Change in volume per atom and distance to the site's neighbours in point defects in crystals that contain tellurium

Calculations with PET-MAD-S 1.6 in UPET provide the change in volume per atom and distance to the site's neighbours of the 7 point defects in crystals that contain tellurium compiled below.

| crystal | crystal structure | defect | change in volume (%) | mean distance to neighbours (Å) |
|---|---|---|---|---|
| GaIn3GeTe5 | Imm2 | P-doped, cell of 30 atoms | -2.099 | 2.7071 |
| PbTe | rock salt | Lu-doped, cell of 32 atoms | -1.027 | 3.1025 |
| LuTe | NiAs type | 12.5% I | -1.022 | 3.0970 |
| Cd2TeS | P-4m2 | As-doped, cell of 32 atoms | -1.349 | 2.5606 |
| Ga2HgTe4 | I-4 | Cd-doped, cell of 35 atoms | 0.843 | 2.8064 |
| ZnHg2Te2Se | I-4m2 | 25% P | -6.076 | 2.4091 |
| LaTe | rock salt | Y-doped, cell of 32 atoms | -0.725 | 3.1339 |

The data show a tendency for the distance to the site's neighbours to be larger in crystals whose change in volume per atom is larger. Cd-doped Ga2HgTe4 and Lu-doped PbTe depart from this tendency. Cd-doped Ga2HgTe4 has the larger change in volume per atom (0.843 % against -1.027 %), yet its distance to the site's neighbours (2.8064 Å) is smaller than that of Lu-doped PbTe (3.1025 Å).